### Distance to the site's neighbours, density of states near the Fermi level and change in volume per atom of point defects in crystals that contain titanium

The distance to the site's neighbours, density of states near the Fermi level and change in volume per atom tabulated here were calculated for 7 point defects in crystals that contain titanium. The calculations used BEEF-vdW and were run in VASP.

```
crystal   crystal structure                      defect  mean distance to neighbours (Å)  DOS within 0.4 eV of the Fermi level (states/eV per atom)  change in volume (%)
Ti                      hcp  Pd-doped, cell of 36 atoms                           2.8970                                                      1.347                  −0.4
TiNb2Mo3             P4/mmm  Hf-doped, cell of 24 atoms                           2.8269                                                      1.156                   0.7
TiB2                 P6/mmm                    4.17% Nb                           2.4040                                                      0.164                   0.3
TiTaAl2              P4/mmm  Zn-doped, cell of 32 atoms                           2.8545                                                      0.641                  −0.1
Ti3AlC                Pm-3m  Ta-doped, cell of 40 atoms                           2.1427                                                      0.733                   0.3
Ti3In              P6_3/mmc  Zr-doped, cell of 24 atoms                           3.0012                                                      1.311                   1.5
TiAlCu2             Heusler  Zn-doped, cell of 32 atoms                           2.6288                                                      0.479                  −0.2
```

In terms of density of states near the Fermi level, Pd-doped Ti (1.347 states/eV per atom) and TiB2 with 4.17% Nb (0.164 states/eV per atom) mark the two ends of the range. There is a general tendency for the density of states near the Fermi level to be higher where the distance to the site's neighbours is larger, although the pattern is not strict. One departure from the trend involves Zn-doped TiAlCu2 and Ta-doped Ti3AlC. The distance to the site's neighbours is 2.6288 Å for Zn-doped TiAlCu2 and 2.1427 Å for Ta-doped Ti3AlC, whereas the density of states near the Fermi level is 0.479 states/eV per atom and 0.733 states/eV per atom respectively, so the density of states near the Fermi level of Zn-doped TiAlCu2 is lower despite its larger distance to the site's neighbours. The densities of states near the Fermi level of Hf-doped TiNb2Mo3 and Zn-doped TiTaAl2, at 1.156 states/eV per atom and 0.641 states/eV per atom, are well apart, even though their distances to the site's neighbours are nearly equal at 2.8269 Å and 2.8545 Å.